### The net spin moments per atom of crystals of four elements as calculated

Calculations with rSCAN in GPAW supply the net spin moments per atom of 13 crystals of four elements, and the table collects the results. Before these calculations, the crystal structures had been relaxed with a different method, namely PBEsol. The column for mean atomic mass stands apart from the rest, because it is determined by the formula rather than obtained from the calculations.

| crystal | mean atomic mass (u) | net moment per atom (μB) |
|---|---|---|
| KNaVF6 (F-43m) | 25.22 | 0.11 |
| MnGa4FeO8 (F-43m) | 36.98 | 0.65 |
| Li2NbOsO6 (R-3) | 39.30 | 0.30 |
| Cr4AlCuS8 (F-43m) | 39.64 | 0.86 |
| ScMn2BiO6 (R3) | 45.98 | 0.80 |
| TiFe2BiO6 (R3) | 46.45 | 0.00 |
| CaLa2FeO6 (R-3) | 46.97 | 0.40 |
| Ba2MnMoO6 (Fm-3m) | 52.15 | 0.40 |
| TiCo6Si3Ge3 (P6mm) | 54.12 | 0.06 |
| TiCo6Si3Ge3 (P3m1) | 54.12 | 0.06 |
| VCo6Si3Ge3 (P6mm) | 54.36 | 0.16 |
| TiVCo4Sn2 (P4/mmm) | 71.50 | 0.62 |
| MnZnCd2Te4 (Cm) | 106.94 | 0.62 |

The mean atomic mass does not appear to follow the net spin moment per atom in any clear way for these crystals. Cr4AlCuS8 stands out with a net spin moment per atom of 0.86 μB, the largest in the table, while the net spin moment per atom of TiFe2BiO6, at 0.00 μB, is the smallest.

These calculations cannot tell us whether each of the crystals can be made, and some of them have so far existed only on paper.